**Calculated density of states near the Fermi level and outward shift of the neighbours for tellurium vacancies**

This page collects the density of states near the Fermi level and outward shift of the neighbours of 15 tellurium vacancies, as calculated with PBEsol in the unnamed code.

| crystal | crystal structure | defect | DOS within 0.4 eV of the Fermi level (states/eV per atom) | mean outward shift of neighbours (Å) |
|---|---|---|---|---|
| TiZnTe4 | P2/m | Te vacancy (4-fold site), cell of 23 atoms | 0.49 | 0.28 |
| LaTe3 | – | Te vacancy (4-fold site), sheet, cell of 31 atoms | 0.55 | 0.26 |
| PdTe2 | CdI2 type | Te vacancy, cell of 26 atoms | 0.50 | 0.12 |
| GeSn2Te4 | C2/m | Te vacancy (5-fold site), cell of 34 atoms | 0.39 | 0.05 |
| ReMoTe2S2 | Imm2 | Te vacancy (next to 1 Mo and 2 Re), cell of 23 atoms | 0.40 | 0.04 |
| LaNdTe6 | – | Te vacancy (next to 2 Nd and 4 Te), sheet, cell of 31 atoms | 0.93 | 0.04 |
| NbTe2 | C2/m | Te vacancy (site 3 of 3), cell of 26 atoms | 0.53 | 0.01 |
| Sc6GaTe2 | P-62m | Te vacancy, cell of 26 atoms | 1.20 | -0.02 |
| Pt2TeSe2S | Cm | Te vacancy, cell of 35 atoms | 0.31 | -0.02 |
| PdTe | P4_2/m | Te vacancy, cell of 31 atoms | 0.38 | -0.10 |
| SnSb2Te2S2 | R-3m | Te vacancy, cell of 27 atoms | 0.41 | -0.11 |
| In4Te3 | R-3m | Te vacancy (site 2 of 2), cell of 27 atoms | 0.40 | -0.25 |
| CuBiTeO | P4/nmm | Te vacancy, cell of 31 atoms | 0.14 | -0.32 |
| Ga2FeTe4 | P-42m | Te vacancy, cell of 27 atoms | 0.54 | -0.34 |
| MnTe | NiAs type | Te vacancy, cell of 35 atoms | 0.52 | -0.63 |

Of all the entries, the Te vacancy in Sc6GaTe2 comes out with the highest density of states near the Fermi level (1.20 states/eV per atom) and the Te vacancy in CuBiTeO with the lowest density of states near the Fermi level (0.14 states/eV per atom). The table shows no clear relationship between the density of states near the Fermi level and the outward shift of the neighbours. The Te vacancy in NbTe2 and the Te vacancy in MnTe have almost the same density of states near the Fermi level (0.53 states/eV per atom and 0.52 states/eV per atom), but their outward shift of the neighbours differs clearly: 0.01 Å against -0.63 Å.